Computed basal-plane product of resistivity and mean free path and lattice parameter a of crystals of space group P4mm that contain copper

Here are 18 crystals of space group P4mm that contain copper. For each one we give the basal-plane product of resistivity and mean free path and lattice parameter a, calculated with r2SCAN in the unnamed plane-wave code.

| crystal | basal-plane product of resistivity and mean free path (×10⁻¹⁶ Ω m²) | a (Å) |
|---|---|---|
| TaCuW2 | 20.05 | 3.22 |
| TaAlCoCu | 8.89 | 2.82 |
| CuPtIrRu | 6.86 | 2.72 |
| NiCu2Ag | 8.53 | 2.73 |
| CuAgIrRu | 8.35 | 2.74 |
| Al3NiCuRu | 9.93 | 2.97 |
| Al3NiCuIr | 14.84 | 2.95 |
| Ta2CuRu | 14.04 | 3.21 |
| NbAlCuRh | 8.52 | 2.89 |
| Cu2PtRh | 6.14 | 2.71 |
| AlCu2Ag | 8.32 | 2.98 |
| TiCuRuW | 13.03 | 3.12 |
| Al3NiCuPt | 9.48 | 2.98 |
| Ti2CuRu | 11.15 | 3.16 |
| TiCuPtW | 8.92 | 3.21 |
| TiCuIrW | 11.12 | 3.15 |
| TaAl3Cu2 | 9.04 | 2.77 |
| TiAlCoCu | 10.31 | 2.81 |

Crystals with a larger basal-plane product of resistivity and mean free path tend to have a larger lattice parameter a as well. The tendency does not always hold. For Al3NiCuIr the basal-plane product of resistivity and mean free path is 14.84 ×10⁻¹⁶ Ω m², for TiCuPtW it is 8.92 ×10⁻¹⁶ Ω m². The lattice parameter a of Al3NiCuIr is 2.95 Å, which is smaller than the 3.21 Å of TiCuPtW.

TaAl3Cu2 and AlCu2Ag are another exception. TaAl3Cu2 has the larger basal-plane product of resistivity and mean free path (9.04 ×10⁻¹⁶ Ω m² against 8.32 ×10⁻¹⁶ Ω m²). Yet its lattice parameter a is smaller: 2.77 Å against 2.98 Å. The 4 crystals that contain tungsten have a mean lattice parameter a of 3.17 Å. For the others the mean is 2.89 Å.